Crystals that contain nitrogen and their band gap and effective hole mass

Here we have 8 crystals that contain nitrogen, and for each one the table lists the band gap and effective hole mass, which we calculated with r2SCAN+D3(BJ) in the unnamed code. One thing to keep in mind: the structures were relaxed beforehand with a different method, PBE.

| crystal | band gap (eV) | hole mass (mₑ) |
|---|---|---|
| YScN2 (C2) | 0.480 | 0.376 |
| Sc2Ga2InN5 (Cm) | 2.139 | 0.503 |
| Sc2AlInN4 (Cm) | 1.718 | 0.528 |
| Sc2AlGaInN5 (Cm) | 2.174 | 0.532 |
| Sc2Al2InN5 (Cm) | 2.084 | 0.597 |
| V3Bi3N8 (Pm) | 0.466 | 0.943 |
| ScInN2 (C2) | 2.175 | 1.494 |
| YAlGa2N4 (Pm) | 2.051 | 2.748 |

Among these crystals, ScInN2 has the largest band gap, 2.175 eV, while V3Bi3N8 has the smallest, 0.466 eV. If you try to match effective hole mass against band gap, nothing systematic comes out here. The 5 crystals that contain indium have a mean band gap of 2.058 eV, and the rest have one of 0.999 eV.